### Calculated bulk modulus and minimum optical phonon frequency of crystals that contain nickel

The table lists 11 crystals that contain nickel together with their bulk modulus and minimum optical phonon frequency. All values were calculated with MACE-MPA-0 in MACE 0.3.16.

```
crystal,structure,bulk modulus (GPa),min. optical phonon at Γ (cm⁻¹)
CoNiW2,Pmmm,295,60
NiMo3,P2/m,245,55
CoNiRu,P2_1/m,214,100
Co4NiSi10,C2/m,191,119
NiMoGe,I4mm,176,80
Fe7Co3NiPd3,P4mm,171,49
Fe7CoNi5Pd,P4mm,165,44
InCo2Ni,Cmmm,161,-68
Mn2Fe3Ni5,P2/m,153,111
NaLiNi4O6,P-3m1,135,59
Al3Ni2Cu,Pm,129,111
```

For Co4NiSi10 the minimum optical phonon frequency is 119 cm⁻¹, the highest value in the table. For InCo2Ni it is -68 cm⁻¹, the lowest value. Does the minimum optical phonon frequency follow the bulk modulus? For these crystals, no clear pattern emerges. Look at the signs of the phonon frequencies in the table. A negative value marks an imaginary frequency. Such a frequency tells us that this form of the structure is not stable. A calculation like this cannot settle whether a crystal can be made. Several of the crystals here exist only on paper.